### Films with (010) faces and their mean nearest-neighbour distance and minimum direct gap

The table below lists mean nearest-neighbour distance and minimum direct gap for 8 films with (010) faces, all calculated with PBE in the unnamed code.

```
crystal,crystal structure,film,mean nearest-neighbour distance (Å),minimum direct gap (eV)
Al3InSb2P2(010),Cm,6.3 Å,2.467,0.39
In5As2P3(010),Cm,6.4 Å,2.587,0.92
Ca4LiGaAs4(010),Cm,4.2 Å,2.631,1.07
Al6As5P(010),Cm,12.1 Å,2.428,1.57
Al2GaAsP2(010),Imm2,17.8 Å,2.386,1.64
ZrO2(010),P2_1/c,13.1 Å,2.055,1.97
Zr2SO3(010),–,"10 Å, S at the surface",2.183,2.28
Zn4Te2SeS(010),Cm,4.2 Å,2.391,2.48
```

In most cases, a crystal whose minimum direct gap is larger has a smaller mean nearest-neighbour distance. Ca4LiGaAs4(010) runs against this tendency: its minimum direct gap of 1.07 eV is larger than that of Al3InSb2P2(010) (0.39 eV), yet its mean nearest-neighbour distance, 2.631 Å, is larger than the 2.467 Å of Al3InSb2P2(010). In this set the mean nearest-neighbour distance is largest for Ca4LiGaAs4(010) (2.631 Å) and smallest for ZrO2(010) (2.055 Å).